This table holds 9 tin-doped crystals. For each one it gives the distance to the site's neighbours, change in volume per atom and substitution energy, as calculated with r2SCAN in the unnamed plane-wave code.

| crystal | crystal structure | defect | mean distance to neighbours (Å) | change in volume (%) | substitution energy (eV) |
|---|---|---|---|---|---|
| KNbO3 | Amm2 | Sn-doped, cell of 40 atoms | 2.07 | -0.04 | 6.2 |
| MgGaInO4 | R3m | Sn-doped, cell of 28 atoms | 2.13 | 1.02 | 1.4 |
| Ga3SbAs2 | P3m1 | Sn-doped, cell of 24 atoms | 2.58 | -0.44 | 0.7 |
| Al7As5P2 | R3m | Sn-doped, cell of 42 atoms | 2.61 | 1.40 | 2.8 |
| ScTlS2 | P6_3/mmc | Sn-doped, +1% biaxial strain in the (0001) plane, cell of 32 atoms | 2.65 | 0.38 | 4.8 |
| ThTc2Si2 | I4/mmm | Sn-doped, +1.6% biaxial strain in the (001) plane, cell of 25 atoms | 2.65 | 2.12 | 1.7 |
| Ti3AlC | Pm-3m | Sn-doped, cell of 35 atoms | 2.99 | 0.60 | 0.0 |
| Mg6GaSb | Pmm2 | Sn-doped, cell of 32 atoms | 3.13 | -0.23 | 0.1 |
| Ca5Si3 | I4/mcm | Sn-doped, cell of 32 atoms | 3.34 | 1.43 | -0.9 |

The distance to the site's neighbours is largest for Sn-doped Ca5Si3 (3.34 Å) and smallest for Sn-doped KNbO3 (2.07 Å). As a rule, the distance to the site's neighbours is smaller where the substitution energy is higher. The rule does not always hold. Compare Sn-doped ScTlS2 and Sn-doped MgGaInO4: substitution energy 4.8 eV and 1.4 eV, distance to the site's neighbours 2.65 Å and 2.13 Å. Here the crystal with the higher substitution energy has the larger distance to the site's neighbours, against the trend. The same happens with Sn-doped ThTc2Si2 and Sn-doped Ga3SbAs2. Here Sn-doped ThTc2Si2 has the higher substitution energy (1.7 eV, while Sn-doped Ga3SbAs2 has 0.7 eV). Still, Sn-doped ThTc2Si2 has the larger distance to the site's neighbours: 2.65 Å against 2.58 Å.